**Calculated maximum shift of a host atom, defect formation energy and outward shift of the neighbours for oxygen vacancies**

Below are 10 oxygen vacancies. We calculated their maximum shift of a host atom, defect formation energy and outward shift of the neighbours with r2SCAN, using the unnamed code.

| crystal | crystal structure | defect | max. shift of a host atom (Å) | defect formation energy (eV) | mean outward shift of neighbours (Å) |
|---|---|---|---|---|---|
| K3NbO8 | I-42m | O vacancy (3-fold site), cell of 23 atoms | 0.8 | -0.118 | -0.8 |
| ZnCd3O4 | P-43m | O vacancy, cell of 31 atoms | 0.4 | 2.624 | -0.1 |
| CdCu3O4 | P3m1 | O vacancy (site 3 of 4), cell of 31 atoms | 0.4 | 1.747 | 0.4 |
| Ga2O3 | R-3c | O vacancy, cell of 39 atoms | 0.3 | 5.231 | -0.1 |
| Ba3HfPb2O9 | P4/mmm | O vacancy (site 2 of 4), cell of 29 atoms | 0.2 | 3.357 | 0.0 |
| In2O3 | Pbcn | O vacancy (site 1 of 2), cell of 39 atoms | 0.2 | 4.246 | 0.0 |
| Al5HO8 | P6_3mc | O vacancy (site 2 of 4), cell of 27 atoms | 0.2 | 7.278 | 0.0 |
| SrCu2O3 | Cmmm | O vacancy (6-fold site), cell of 35 atoms | 0.1 | 3.449 | 0.0 |
| CaO | I4/mmm | O vacancy, +3% biaxial strain in the (001) plane, cell of 31 atoms | 0.1 | 7.041 | 0.1 |
| MgZnO2 | P3m1 | O vacancy (site 1 of 6), cell of 47 atoms | 0.0 | 7.306 | 0.0 |

As a rule, a larger maximum shift of a host atom comes with a lower defect formation energy. There may be exceptions. The trend is not strict. For the O vacancy in Al5HO8 the maximum shift of a host atom is 0.2 Å, for the O vacancy in SrCu2O3 it is 0.1 Å. So the O vacancy in Al5HO8 has the larger maximum shift of a host atom. But the defect formation energy of the O vacancy in Al5HO8 (7.278 eV) is higher than that of the O vacancy in SrCu2O3 (3.449 eV). Each defect is neutral. Its energy counts atoms that are exchanged with the pure elements.